Values for density of states near the Fermi level and work function of 6 films with (100) faces that contain tellurium come from r2SCAN+SOC calculations run in the unnamed code. The structures were relaxed with r2SCAN beforehand.

```json
[
  {"crystal": "La4InTe3(100)", "crystal structure": "I4/mmm", "film": "6.4 Å", "DOS within 0.2 eV of the Fermi level (states/eV per atom)": 0.529, "work function (eV)": 3.2},
  {"crystal": "ThSbTe(100)", "crystal structure": "P4/nmm", "film": "10.9 Å", "DOS within 0.2 eV of the Fermi level (states/eV per atom)": 0.420, "work function (eV)": 4.0},
  {"crystal": "In3SbTe2(100)", "crystal structure": "Immm", "film": "8.6 Å", "DOS within 0.2 eV of the Fermi level (states/eV per atom)": 0.259, "work function (eV)": 4.5},
  {"crystal": "La2SbTe3(100)", "crystal structure": "P4/nmm", "film": "11.1 Å", "DOS within 0.2 eV of the Fermi level (states/eV per atom)": 0.451, "work function (eV)": 4.7},
  {"crystal": "Cu2SiTe3(100)", "crystal structure": "Imm2", "film": "8.4 Å", "DOS within 0.2 eV of the Fermi level (states/eV per atom)": 0.162, "work function (eV)": 4.9},
  {"crystal": "Cu2SnTe3(100)", "crystal structure": "Imm2", "film": "6.5 Å", "DOS within 0.2 eV of the Fermi level (states/eV per atom)": 0.334, "work function (eV)": 4.9}
]
```

Where the density of states near the Fermi level is higher, the work function is mostly smaller. One exception is La2SbTe3(100). Its density of states near the Fermi level is higher than that of ThSbTe(100) (0.451 states/eV per atom vs 0.420 states/eV per atom), but its work function is larger (4.7 eV vs 4.0 eV).